For 11 crystals of two elements we list here the volume per atom and density, which were obtained from calculations with rSCAN, carried out in VASP. The column of mean atomic masses is derived from the formulae and does not depend on the calculations.

| crystal | structure | volume per atom (Å³) | mean atomic mass (u) | density (g/cm³) |
|---|---|---|---|---|
| AuPd2 | fluorite | 19.101 | 137 | 11.875 |
| Ag3Sb | P6_3/mmc | 21.000 | 111 | 8.804 |
| Pt7Si4 | P-6m2 | 15.648 | 134 | 14.258 |
| AlIn3 | Cu3Au type | 24.115 | 93 | 6.394 |
| PbSe2 | Pbcn | 31.212 | 122 | 6.476 |
| AlAu | Cmmm | 16.876 | 112 | 11.018 |
| YIn | CsCl type | 26.419 | 102 | 6.402 |
| HfO2 | Pnma | 9.737 | 70 | 11.965 |
| TiS2 | Fd-3m | 19.550 | 37 | 3.171 |
| PtSn4 | Ccce | 23.867 | 134 | 9.322 |
| In2Au | CdI2 type | 23.513 | 142 | 10.042 |

A tendency can be seen between the two properties, in that a larger volume per atom usually comes with a lower density. Compare PbSe2 and TiS2. Although the volume per atom of PbSe2 is larger (31.212 Å³ against 19.550 Å³), its density (6.476 g/cm³) is higher than the 3.171 g/cm³ of TiS2. Although PbSe2 has the larger volume per atom, it is the denser of the two, because its atoms are heavier on average: the mean atomic mass is 122 u for PbSe2 against 37 u for TiS2. Since density is the mean atomic mass divided by the volume per atom, this difference in mass accounts for the result entirely. The largest volume per atom in the table belongs to PbSe2 and the smallest to HfO2, the two values being 31.212 Å³ and 9.737 Å³. The 3 crystals that contain indium have a mean volume per atom of 24.682 Å³, whereas the others average 19.624 Å³.